# Survey of effective hole mass, density, minimum direct gap and formation energy across crystals of space group R3m that contain nitrogen

Listed below are the effective hole mass, density, minimum direct gap and formation energy of 12 crystals of space group R3m that contain nitrogen, as obtained from calculations at the r2SCAN level with VASP 6.6.1.

```
crystal   hole mass (mₑ)  density (g/cm³)  minimum direct gap (eV)  formation energy (eV/atom)
GaInN2             0.189              6.5                     0.52                     −0.3127
In5B2N7            0.195              6.4                     0.37                      0.0839
Y2ScInN4           0.445              6.1                     1.89                     −1.5207
InBN2              0.362              6.0                     1.18                      0.0304
Ga5B2N7            0.497              5.6                     2.86                     −0.5565
GaBN2              0.562              5.2                     3.76                     −0.5947
AlB4As4N           0.303              4.8                     1.34                     −0.3296
NaAsNCl            0.703              3.8                     2.05                     −0.4006
AlB4N5             0.931              3.4                     4.67                     −1.1664
Sc5B2N7            4.820              3.3                     2.34                     −1.1715
Al5B2N7            0.780              3.3                     4.45                     −1.3137
B5P3N2             0.312              3.1                     1.37                     −0.3151
```

The data suggest a general tendency: where the effective hole mass is larger, the minimum direct gap is usually larger too. An exception is NaAsNCl. Its effective hole mass (0.703 mₑ) is larger than that of Ga5B2N7 (0.497 mₑ), yet its minimum direct gap, 2.05 eV, is smaller than the 2.86 eV of Ga5B2N7.

In the sequence Al5B2N7 0.780 mₑ, Ga5B2N7 0.497 mₑ, In5B2N7 0.195 mₑ, only one element changes, descending one group of the periodic table, and each step lowers the effective hole mass. Sc5B2N7 shows the largest effective hole mass in the set, 4.820 mₑ, while the smallest effective hole mass, 0.189 mₑ, is found for GaInN2.